### Band gaps of crystals that contain gallium

These are calculated values, not measured ones: band gaps for 8 crystals that contain gallium, computed with PBE using CP2K 2026.2. These runs start from structures that had already been relaxed with PBEsol. The calculations do not produce the mean atomic mass. It is taken from the formula.

```
crystal          band gap (eV)  mean atomic mass (u)
Ga2B2PN3 (Amm2)          0.564                 29.26
LiGa (Fd-3m)             0.000                 38.33
AlGaO3 (R-3)             4.049                 28.94
Al2GaN3 (P-3m1)          2.820                 27.62
LaGaCd (P-6m2)           0.000                107.01
GaFe3 (Fm-3m)            0.000                 59.31
GaB4Sb2N3 (R3m)          0.000                 39.85
Al2GaAs3 (P3m1)          1.103                 58.08
```

The mean band gap is 2.657 eV among the 3 crystals that contain aluminium and 0.113 eV among the others. There is a tendency for the mean atomic mass to be lower where the band gap is larger. Al2GaAs3 has a larger band gap than LiGa (1.103 eV vs. 0.000 eV), yet the mean atomic mass of Al2GaAs3 is higher: 58.08 u vs. 38.33 u.